The table below lists the substitution energy, change in volume per atom and distance to the site's neighbours of 13 bismuth-doped crystals that contain silicon, all calculated with SevenNet-l3i5 in SevenNet 0.13.0.

```
crystal     crystal structure                                                               defect  substitution energy (eV)  change in volume (%)  mean distance to neighbours (Å)
ZnCu2SiSe4                I-4                                           Bi-doped, cell of 32 atoms                       1.0                 3.617                           2.7493
Si2GeSn                  P3m1                                           Bi-doped, cell of 36 atoms                       0.7                 0.947                           2.7035
SiGe                   P2_1/m  Bi-doped, −1.2% biaxial strain in the (001) plane, cell of 32 atoms                       1.1                 1.492                           2.6951
Si                    diamond                                           Bi-doped, cell of 32 atoms                       1.8                 2.637                           2.6586
Si9Ge                     R3m                                           Bi-doped, cell of 40 atoms                       1.8                 1.762                           2.6469
CoNi3Si8                Pm-3m                                           Bi-doped, cell of 24 atoms                       2.6                 6.426                           2.5397
SiGe2Sn3N8               Imm2                                           Bi-doped, cell of 28 atoms                       2.7                 4.123                           2.3350
Si4SnC5                  P3m1                                           Bi-doped, cell of 40 atoms                       2.0                 1.208                           2.2691
Si3GePb3C5               P3m1                                           Bi-doped, cell of 36 atoms                      -0.2                 0.185                           2.2602
SiSnC2                   P3m1                                           Bi-doped, cell of 36 atoms                       1.8                 1.382                           2.2580
Si5GeSnC5                P3m1                                           Bi-doped, cell of 48 atoms                       4.1                 2.734                           2.2551
Si3Sn3N8                  P-6                                           Bi-doped, cell of 28 atoms                       5.3                 5.154                           2.1632
Zr2TiSiO8               I-4m2                                           Bi-doped, cell of 48 atoms                       7.8                 1.488                           2.1161
```

There is a general tendency in the table for the substitution energy to be lower when the distance to the site's neighbours is larger. The trend does not hold for Bi-doped Si and Bi-doped Si3GePb3C5. With 2.6586 Å, Bi-doped Si has the larger distance to the site's neighbours (against 2.2602 Å for Bi-doped Si3GePb3C5), but its substitution energy is higher: 1.8 eV against -0.2 eV. All defects are taken to be neutral. Their energies are given for atoms exchanged with the pure elements.